### Computed minimum direct gap and effective hole mass of crystals that contain tungsten

We calculated the minimum direct gap and effective hole mass of 13 crystals that contain tungsten with LDA. The runs were done in VASP 6.6.1. The table below collects the results. Before computing these properties, we relaxed each structure with PBE+D3(BJ). The mean atomic mass is not a computed result. It follows directly from the chemical formula.

| crystal | structure | minimum direct gap (eV) | hole mass (mₑ) | mean atomic mass (u) |
|---|---|---|---|---|
| Cu2WSe2S2 | Fmm2 | 1.303 | 0.7 | 76 |
| W3MoS8 | Imm2 | 1.495 | 0.7 | 75 |
| W2SeS3 | P2/m | 1.288 | 0.7 | 90 |
| W3MoS8 | Pmm2 | 1.395 | 0.7 | 75 |
| WMoTe2S2 | Cm | 1.204 | 0.9 | 100 |
| WMoSe3S | Cm | 1.255 | 0.9 | 91 |
| WMo3Se8 | Pmm2 | 1.008 | 0.9 | 92 |
| WMoSe3S | Pmn2_1 | 1.077 | 0.9 | 91 |
| WMoSe2S2 | Pm | 1.376 | 0.8 | 84 |
| W3Se2S4 | Cm | 1.453 | 0.7 | 93 |
| W3MoTe3Se4S | Pm | 0.801 | 1.1 | 115 |
| W3MoSe2S6 | Cm | 1.499 | 0.7 | 83 |
| WMo3S8 | Pmm2 | 1.381 | 0.7 | 61 |

W3MoSe2S6 has the largest minimum direct gap in the table, at 1.499 eV. W3MoTe3Se4S has the smallest, at 0.801 eV. In most cases, the crystals with a larger effective hole mass have a smaller minimum direct gap. WMoSe2S2 and W2SeS3 run against this trend. WMoSe2S2 has the larger effective hole mass (0.8 mₑ against 0.7 mₑ). Yet its minimum direct gap is larger (1.376 eV against 1.288 eV).

Some of these crystals exist only on paper. The calculations do not show which of them can be made.